### Crystals of three elements: mean nearest-neighbour distance, density and minimum direct gap

Calculations with r2SCAN in VASP gave the mean nearest-neighbour distance, density and minimum direct gap listed here. The table holds 10 crystals of three elements. Unlike the other columns, the mean atomic mass is not computed. The formula gives it.

```
crystal          structure  mean nearest-neighbour distance (Å)  mean atomic mass (u)  density (g/cm³)  minimum direct gap (eV)
Zn4CdO5              I-4m2                               2.0005                    45            5.945                      0.7
LiMgF3    cubic perovskite                               2.0810                    18            2.580                      7.5
BiSbO3                 R-3                               2.1012                    76            7.879                      2.9
Na3TaO8              I-42m                               1.7632                    31            4.301                      3.4
YAl3C3            P6_3/mmc                               2.0978                    29            3.913                      1.2
TiGeO4             P-42_1m                               1.9028                    31            5.152                      2.0
LuTa3O9             P2_1/m                               1.9584                    66            9.013                      4.0
Mg4Te3Se             P-4m2                               2.7212                    70            3.664                      2.8
TlPbI3                Cmcm                               3.2839                   158            6.234                      2.5
CsAg2Cl3              Cmcm                               2.7343                    76            4.082                      2.8
```

- The mean nearest-neighbour distance ranges from 1.7632 Å for Na3TaO8 to 3.2839 Å for TlPbI3.
- Compare mean nearest-neighbour distance and mean atomic mass. In most cases, the crystal with the larger mean nearest-neighbour distance also has the higher mean atomic mass.
- YAl3C3 and LuTa3O9 are one exception. The mean nearest-neighbour distance of YAl3C3 is larger (2.0978 Å against 1.9584 Å). But its mean atomic mass is lower (29 u against 66 u).